Calculated values of maximum atomic spin moment and band gap for crystals that contain titanium

The table lists the maximum atomic spin moment and band gap of 10 crystals that contain titanium, calculated with LAK in VASP. All crystal structures had been relaxed with PBE before these calculations. The mean atomic mass in the table was obtained from the chemical formula and was not a result of the calculations.

\begin{tabular}{lrrr}
\hline
crystal & mean atomic mass (u) & max. spin moment of an atom (μB) & band gap (eV) \\
\hline
HfTi2NbO8 (P-4m2) & 41.3 & 0.424 & 0.000 \\
TiFe2O5 (Cmcm) & 29.9 & 4.139 & 1.729 \\
TiFeBi2O6 (Amm2) & 61.8 & 3.622 & 0.364 \\
Ti3VO8 (P-4m2) & 26.9 & 1.053 & 0.000 \\
Sr2TiMoS6 (I4/m) & 51.1 & 1.633 & 0.000 \\
TiCu (Pmma) & 55.7 & 0.720 & 0.000 \\
TiBrCl (Imma) & 54.4 & 1.742 & 1.945 \\
TiMnO4 (Cmmm) & 27.8 & 2.859 & 0.710 \\
Ti2TaNbO8 (Immm) & 41.5 & 0.728 & 0.000 \\
TiVO3 (R3c) & 29.4 & 2.095 & 0.487 \\
\hline
\end{tabular}

The band gap tended to be larger where the maximum atomic spin moment was larger, with some exceptions. Compared with TiBrCl, TiFeBi2O6 had a larger maximum atomic spin moment (3.622 μB against 1.742 μB) but a smaller band gap (0.364 eV against 1.945 eV), contrary to the trend.